## Crystals of space group Fm-3m that contain iodine: density and lattice parameter a

Calculated density and lattice parameter a for 14 crystals of space group Fm-3m that contain iodine follow. Method: PBE, program: VASP.

| crystal | density (g/cm³) | a (Å) |
|---|---|---|
| NaPb2IO6 | 7.741 | 8.27 |
| LiPb2IO6 | 8.110 | 8.08 |
| K3ErI6 | 3.374 | 12.72 |
| Rb2TeI6 | 4.154 | 11.92 |
| Cs2GaCuI6 | 4.964 | 11.58 |
| Cs2InCuI6 | 4.893 | 11.78 |
| Cs2InAgI6 | 4.777 | 12.02 |
| CsTlI3 | 4.788 | 12.58 |
| Cs2TlBiI6 | 4.501 | 12.86 |
| Li2LuInI6 | 3.619 | 12.50 |
| Rb2PtI6 | 4.865 | 11.55 |
| K2PtI6 | 4.630 | 11.41 |
| NaPb2S6I | 4.956 | 10.05 |
| Cs2AlCuI6 | 4.852 | 11.52 |

Of all entries, LiPb2IO6 shows the highest density (8.110 g/cm³) and K3ErI6 the lowest (3.374 g/cm³). The table shows density falling as lattice parameter a rises. Crystals with a larger lattice parameter a mostly have a lower density. Cs2InCuI6 and K2PtI6 break the pattern. Lattice parameter a: 11.78 Å for Cs2InCuI6, 11.41 Å for K2PtI6. Density: 4.893 g/cm³ for Cs2InCuI6, 4.630 g/cm³ for K2PtI6, so the density of Cs2InCuI6 is higher. The same break in the trend shows for CsTlI3 and Rb2TeI6. The lattice parameter a of CsTlI3 is larger, 12.58 Å against 11.92 Å, while its density (4.788 g/cm³) is higher than that of Rb2TeI6 (4.154 g/cm³). Mean density: 6.936 g/cm³ for the 3 crystals that contain lead, 4.492 g/cm³ for the rest.